## Crystals that contain tantalum: effective hole mass and maximum zone-centre phonon frequency without LO shift

For each of 11 crystals that contain tantalum, the table shows the effective hole mass and maximum zone-centre phonon frequency without LO shift. These are calculated values (PBE, VASP).

```
crystal     structure  hole mass (mₑ)  max. phonon at Γ, no LO shift (cm⁻¹)
NaLiTa2Se6         R3             0.6                                   265
TaAlPb2O6      P4/mmm             0.5                                   702
TaBiO4           Cmmm             0.4                                   741
SrLi2Ta2O7     I4/mmm             1.6                                   757
YTaPb2O6         Amm2             0.8                                   778
ScTaO4         I4_1/a             1.8                                   781
TiTaAlO6       P4_2nm             2.0                                   824
Sr2Ta2O7        Fd-3m             1.4                                   831
LiTaO3           R-3c             1.8                                   884
KLiTa2O6          R3m             1.6                                   920
Ta2O5            Pmmn             2.3                                   973
```

- By effective hole mass, Ta2O5 comes out on top with 2.3 mₑ and TaBiO4 at the bottom with 0.4 mₑ.
- Ordering the crystals by rising maximum zone-centre phonon frequency without LO shift puts them roughly in order of rising effective hole mass too.
- KLiTa2O6 and TiTaAlO6 run the other way. The maximum zone-centre phonon frequency without LO shift of KLiTa2O6, at 920 cm⁻¹, is higher than the 824 cm⁻¹ of TiTaAlO6, yet the effective hole mass of KLiTa2O6 is smaller, at 1.6 mₑ against 2.0 mₑ.
- YTaPb2O6 and ScTaO4 are almost level in maximum zone-centre phonon frequency without LO shift, at 778 cm⁻¹ and 781 cm⁻¹. In effective hole mass they are well apart, at 0.8 mₑ and 1.8 mₑ.